This memo covers 9 crystals of space group I4/mmm. Their Fermi velocity, c-axis product of resistivity and mean free path and c-axis Drude plasma energy were calculated with the unnamed code using PBEsol, and the results are tabulated below.

| crystal | mean Fermi velocity (×10⁵ m/s) | c-axis product of resistivity and mean free path (×10⁻¹⁶ Ω m²) | c-axis Drude plasma energy (eV) |
|---|---|---|---|
| InAu2 | 11.239 | 10.292 | 7.923 |
| Hf2Mo | 3.247 | 10.079 | 4.297 |
| Ti2Mo | 2.633 | 9.859 | 3.698 |
| Au2Pd | 9.187 | 9.284 | 7.338 |
| AgAu2 | 11.865 | 8.486 | 8.715 |
| Nb2Mo | 5.631 | 7.003 | 7.109 |
| In | 16.077 | 6.994 | 10.637 |
| AlCuPd2 | 9.973 | 6.807 | 8.683 |
| V2Mo | 4.148 | 5.485 | 6.809 |

A higher Fermi velocity tends to go with a higher c-axis Drude plasma energy, although not in every case. InAu2 and AlCuPd2 are an exception: the Fermi velocity of InAu2 is higher (11.239 ×10⁵ m/s against 9.973 ×10⁵ m/s), but its c-axis Drude plasma energy of 7.923 eV is lower than that of AlCuPd2 (8.683 eV).

The c-axis Drude plasma energy ranges from 3.698 eV for Ti2Mo to 10.637 eV for In. The 4 crystals that contain molybdenum have a mean c-axis Drude plasma energy of 5.478 eV, against 8.659 eV for the remainder.